**Distance to the site's neighbours, maximum gap near the Fermi level and change in volume per atom of point defects in crystals that contain sulfur**

This table covers 8 point defects in crystals that contain sulfur. For each, it gives the distance to the site's neighbours, maximum gap near the Fermi level and change in volume per atom, calculated with PBE in CP2K.

```
crystal    crystal structure                      defect  mean distance to neighbours (Å)  max. gap near the Fermi level (eV)  change in volume (%)
SnPb4S5                 Immm                      25% Li                             2.87                               0.395                -7.789
Zn4Te2SeS               Amm2                      25% Cu                             2.50                               0.308                -3.349
ZnHgS2                  P3m1                    11.1% Ga                             2.34                               0.418                -0.476
Cd3SeS2                 P3m1                    16.7% As                             2.63                               0.340                -0.101
Na3AsS4                I-43m  Sn-doped, cell of 32 atoms                             2.42                               1.420                 1.086
WSBr                   F-43m                      25% Te                             2.83                               0.280                 2.813
KYSO                    Pmm2                    12.5% Cl                             2.80                               1.652                 4.298
CuAgS                   Pnma                      25% Cd                             2.60                               0.219                 9.537
```

KYSO with 12.5% Cl has the largest maximum gap near the Fermi level, 1.652 eV. CuAgS with 25% Cd has the smallest maximum gap near the Fermi level, 0.219 eV. No clear trend connects the maximum gap near the Fermi level with the distance to the site's neighbours in this set.